Using SIESTA 5.4.2 at the vdW-DF-cx level, the band gap and ionisation energy were obtained for 7 films that contain antimony. They are listed below. The crystal structures had previously been relaxed with PBE.

| crystal | crystal structure | film | band gap (eV) | ionisation energy (eV) |
|---|---|---|---|---|
| AlGa2SbAs2(100) | I-4m2 | 4.2 Å | 1.1 | 4.9 |
| KMgSb(100) | P4/nmm | 19.4 Å | 1.1 | 3.4 |
| In3SbAsP(100) | Imm2 | 8.9 Å | 0.6 | 4.6 |
| GaIn3Sb4(010) | Cm | 11.5 Å | 0.5 | 4.5 |
| Ca2Zn3CdSb4(10-11) | – | 14 Å, Cd at the surface | 0.5 | 3.9 |
| Ga2SbAs(010) | Pmc2_1 | 7.3 Å | 0.4 | 4.4 |
| Al4InSb5(100) | Imm2 | 6.7 Å | 0.2 | 4.8 |

The band gap does not follow the ionisation energy in any evident way in these data.